This table brings together the band gaps of 12 crystals of space group R3m that contain arsenic. The numbers come from calculations with r2SCAN+rVV10 in VASP. All calculations start from structures relaxed earlier with PBE. Mean atomic masses are included for reference. They come from the formulas, not from the calculations.

| crystal | band gap (eV) | mean atomic mass (u) |
|---|---|---|
| Bi5As3 | 0.000 | 159 |
| Sn5As3 | 0.000 | 102 |
| In5SbAs4 | 0.000 | 100 |
| In5As3P2 | 0.154 | 86 |
| Al3GaSb3As | 0.446 | 74 |
| AlIn3As2N2 | 0.000 | 69 |
| Ga5As3P2 | 1.031 | 64 |
| Al2SbAs | 0.782 | 63 |
| AlIn3AsN3 | 0.000 | 61 |
| Al5SbAs4 | 0.920 | 56 |
| Al5As3P2 | 1.688 | 42 |
| FeAsO3 | 1.149 | 36 |

Moving down a group changes the band gap in a steady downward way here: Al5As3P2 1.688 eV, Ga5As3P2 1.031 eV, In5As3P2 0.154 eV. There is a general tendency for a higher mean atomic mass to come with a smaller band gap, with some exceptions. Compare Al3GaSb3As with AlIn3AsN3: the mean atomic mass is higher for Al3GaSb3As (74 u against 61 u), while the band gap is larger (0.446 eV against 0.000 eV).

Calculations like these don't tell us whether all of these crystals can actually be made, and some of them exist only on paper.